The data set covers 14 crystals that contain magnesium. For each of them it gives the formation energy and volume per atom, calculated with SCAN using VASP 6.6.1.

```
crystal     structure  formation energy (eV/atom)  volume per atom (Å³)
MgCd2Te3         P3m1                       -0.65                34.401
Mg2TeSe           R3m                       -1.19                29.644
Mg2TeS           P3m1                       -1.26                27.591
CaMgSnPBr3       Pmmm                       -1.24                27.548
NaMg14Nb        P-6m2                        0.10                22.255
Mg3Cd5Si4       P-43m                        0.05                21.165
Ca2MgSbN       P4/mmm                       -1.08                20.649
Ca2MgAsN       P4/mmm                       -1.15                19.152
Li2MgPb       Heusler                       -0.42                19.094
Ca2MgPN        P4/mmm                       -1.11                18.593
Li2MgTl       Heusler                       -0.34                17.962
LiMgAuSn        F-43m                       -0.58                17.522
MgGeN2           P3m1                       -0.55                11.902
MgAs2O6       P-42_1m                       -1.67                 9.722
```

Sorting the entries by volume per atom does not put them in any recognisable order of formation energy. The 4 crystals that contain calcium have a mean formation energy of -1.15 eV/atom. For the others, the mean is -0.65 eV/atom. The highest formation energy in the table belongs to NaMg14Nb, at 0.10 eV/atom, and the lowest to MgAs2O6, at -1.67 eV/atom.